For 13 films with (111) faces, the work function and maximum atomic spin moment were calculated with PBE. The calculations were performed with VASP, and the results are collected in the table. Prior to these calculations, all structures had been relaxed with PBEsol.

```
crystal,crystal structure,film,work function (eV),max. spin moment of an atom (μB)
Co3Mo(111),Cu3Au type,8.2 Å,5.1,0.61
Fe3Pt3Ge2(111),–,"8 Å, Pt at the surface",4.9,2.29
Mn3Ge(111),Cu3Au type,10.4 Å,4.6,2.11
Fe3Ge(111),Cu3Au type,8.3 Å,4.6,2.31
CuRu3(111),Cu3Au type,4.3 Å,5.1,0.36
FeRu(111),–,"8 Å, Ru at the surface",5.0,1.29
Ni(111),fcc,10.0 Å,5.1,0.65
AlFe3(111),Cu3Au type,4.2 Å,4.8,2.42
FeNi3(111),Cu3Au type,4.0 Å,5.0,2.85
MnPt3(111),Cu3Au type,6.7 Å,5.3,3.94
Fe3Os3Ge2(111),–,"8 Å, Os at the surface",4.7,2.18
Fe2Co3Ni3(111),–,"8 Å, Co at the surface",5.1,2.76
Fe3Ni3Ge2(111),–,"8 Å, Ni at the surface",4.7,2.16
```

The maximum atomic spin moment is largest for MnPt3(111) (3.94 μB) and smallest for CuRu3(111) (0.36 μB). Within this set, the work functions and maximum atomic spin moments show no evident correlation.